In the table below are the mean nearest-neighbour distances of 12 crystals that contain nickel. These values were not taken from elsewhere but calculated by us with MACE-MPA-0 in MACE 0.3.16. The column for mean atomic mass is derived from the formulas alone and required no calculation.

```
crystal	structure	mean atomic mass (u)	mean nearest-neighbour distance (Å)
InNiAu	P6_3/mmc	123	2.71
NiAgIr6	P-6m2	165	2.69
In2NiCu2Au	P3m1	102	2.68
Ti4NiRu5	P4/mmm	76	2.62
In4Ni7Au	P2/m	89	2.60
Fe2Ni3Pt3	P4mm	109	2.57
Mn3Ni8Pt	C2/m	69	2.53
FeNi2Pt	P-6m2	92	2.52
AlNiCu2	R3m	53	2.49
VNiAs2	Pmn2_1	65	2.41
Ni8SiGe3	P-6m2	60	2.37
Ni8CN	P4/mmm	50	2.00
```

Looking across the table, the mean atomic mass and the mean nearest-neighbour distance mostly move together, so that a higher mean atomic mass usually comes with a larger mean nearest-neighbour distance. Against this trend, Fe2Ni3Pt3 combines a higher mean atomic mass than Ti4NiRu5 (109 u versus 76 u) with a mean nearest-neighbour distance that is smaller (2.57 Å versus 2.62 Å).